**Computed values of band gap and lattice parameter c for crystals of space group I-42d that contain phosphorus**

We start with 6 crystals of space group I-42d that contain phosphorus. Their band gap and lattice parameter c were calculated with r2SCAN in GPAW, and the table shows the results. The mean atomic mass in the table is not a calculated result. It follows directly from the chemical formula.

| crystal | mean atomic mass (u) | band gap (eV) | c (Å) |
|---|---|---|---|
| CdSiP2 | 50.61 | 1.605 | 10.4988 |
| CdSnP2 | 73.27 | 0.790 | 11.5879 |
| GeSnP2 | 63.32 | 0.000 | 8.3722 |
| CdGeP2 | 61.75 | 1.214 | 10.8462 |
| SiSnP2 | 52.19 | 0.000 | 8.0895 |
| CdPbP2 | 95.39 | 0.000 | 11.9545 |

If you sort the table by lattice parameter c, you will find that a larger lattice parameter c generally means a higher mean atomic mass. CdSiP2 and GeSnP2 are an example that does not fit. Although the lattice parameter c of CdSiP2 is larger (10.4988 Å, versus 8.3722 Å for GeSnP2), its mean atomic mass is lower (50.61 u, versus 63.32 u). Compare CdSiP2 10.4988 Å, CdGeP2 10.8462 Å, CdSnP2 11.5879 Å, CdPbP2 11.9545 Å. These crystals differ in one element only, taken from successive periods of the same group, and each step down brings a rise in lattice parameter c. The mean lattice parameter c is 9.3499 Å for the 3 crystals that contain tin and 11.0998 Å for all other crystals in the table.